The following table holds results for 9 crystals of space group P-6m2 that contain nitrogen, namely their density and lattice parameter a. These were computed with MACE-MPA-0+D3(BJ) in MACE 0.3.16. Unlike the other columns, the mean atomic mass needs no calculation, since it is fixed by the formula alone.

```
crystal   density (g/cm³)  a (Å)  mean atomic mass (u)
AlB3N4                2.3   2.70                  14.4
B6PN5                 2.4   2.65                  13.8
B2PN                  2.4   2.87                  16.7
Al2PN                 2.6   3.64                  24.7
B4AsN3                2.8   2.82                  20.0
AlGaB2N4              3.3   2.88                  21.8
Sc5GaN6               4.1   3.66                  31.5
Y5GaN6                5.1   3.94                  49.9
MoN2                  7.4   2.83                  41.3
```

In this table, a larger lattice parameter a mostly goes along with a higher mean atomic mass. MoN2 and Al2PN are one counterexample. The lattice parameter a of Al2PN (3.64 Å) is larger than that of MoN2 (2.83 Å), but the mean atomic mass of Al2PN (24.7 u) is lower than that of MoN2 (41.3 u). The largest lattice parameter a in the table belongs to Y5GaN6 (3.94 Å), and the smallest to B6PN5 (2.65 Å).